MACE 0.3.16 calculations with MACE-MPA-0 give the Debye temperature, formation energy, mean nearest-neighbour distance and shear modulus of the 16 crystals of 5 elements listed here.

| crystal | structure | elastic Debye temperature (K) | formation energy (eV/atom) | mean nearest-neighbour distance (Å) | shear modulus (GPa) |
|---|---|---|---|---|---|
| MgZnCd2Hg2Te6 | C2 | 157 | −0.449 | 2.7995 | 14 |
| Al2Ga3InSb4As2 | Cm | 250 | −0.207 | 2.5894 | 26 |
| AlGa3GeSb2Te | Cm | 238 | −0.165 | 2.5540 | 24 |
| AlGaCu2Te2Se2 | C2 | 237 | −0.435 | 2.5000 | 23 |
| NiPtRu2Si3Ge | Pm | 407 | −0.527 | 2.4050 | 79 |
| Ni2PdPtRu2Si3 | Amm2 | 385 | −0.544 | 2.3346 | 73 |
| ZnAu2SiSe2S2 | C2 | 167 | −0.300 | 2.3123 | 13 |
| CdCu2SiSeS3 | Cm | 284 | −0.482 | 2.2762 | 24 |
| KSrZrNbO6 | P4/nmm | 557 | −2.973 | 2.2020 | 79 |
| NaSr6LiIr2O12 | R32 | 377 | −2.254 | 2.1794 | 45 |
| KNaTaNbO6 | R3 | 362 | −2.685 | 2.0525 | 35 |
| Cs4NaLi3Si2O8 | P1 | 253 | −2.233 | 2.0312 | 16 |
| ZnAl2Ga2CdO8 | Imm2 | 532 | −2.254 | 1.9674 | 68 |
| HfTiAlCuO6 | R3 | 483 | −2.788 | 1.9390 | 65 |
| SiGeSnPbO8 | Pmmm | 519 | −1.637 | 1.9306 | 83 |
| NaGaSiGeO6 | C2 | 526 | −2.260 | 1.7809 | 54 |

A higher Debye temperature tends to go with a higher shear modulus. The trend does not hold for NaGaSiGeO6 and NiPtRu2Si3Ge: with a higher Debye temperature (526 K against 407 K), NaGaSiGeO6 has a lower shear modulus (54 GPa against 79 GPa). Among these crystals, SiGeSnPbO8 shows the highest shear modulus and ZnAu2SiSe2S2 the lowest, with 83 GPa and 13 GPa. Crystals that contain selenium (3 in total) average 20 GPa in shear modulus, the others 51 GPa.